The table lists the work function and density of states near the Fermi level of 17 films with (0001) faces, calculated with r2SCAN in GPAW.

| crystal | crystal structure | film | work function (eV) | DOS within 0.2 eV of the Fermi level (states/eV per atom) |
|---|---|---|---|---|
| Ir3W(0001) | P6_3/mmc | 6.6 Å | 5.44 | 0.6 |
| Ni3S2(0001) | R32 | 9.3 Å | 5.36 | 0.8 |
| Cu(0001) | hcp | 16.5 Å | 4.80 | 0.3 |
| Ti(0001) | – | 12 Å, Ti at the surface | 4.66 | 1.4 |
| Ga(0001) | R-3m | 12.3 Å | 4.60 | 0.4 |
| Hf(0001) | hcp | 12.5 Å | 4.50 | 1.1 |
| Sn(0001) | P6_3/mmc | 22.7 Å, H-capped | 4.48 | 0.0 |
| Ag(0001) | P6_3/mmc | 11.7 Å | 4.43 | 0.3 |
| Ge(0001) | hcp | 10.0 Å | 4.43 | 0.4 |
| Li3Ga2(0001) | R-3m | 18.4 Å | 4.32 | 0.4 |
| Sb(0001) | R-3m | 14.7 Å | 4.24 | 0.1 |
| In(0001) | hcp | 7.9 Å | 4.12 | 0.5 |
| ScCd3(0001) | P6_3/mmc | 4.8 Å | 4.08 | 1.1 |
| LuAl3(0001) | P6_3/mmc | 9.2 Å | 4.03 | 0.6 |
| WMo2(0001) | CdI2 type | 5.4 Å | 3.93 | 1.0 |
| NbMo3(0001) | R-3m | 5.5 Å | 3.80 | 1.0 |
| Zr(0001) | P6/mmm | 11.4 Å | 3.22 | 1.0 |

The table shows no clear relation between the density of states near the Fermi level and the work function. The largest work function in the table belongs to Ir3W(0001), at 5.44 eV, and the smallest to Zr(0001), at 3.22 eV.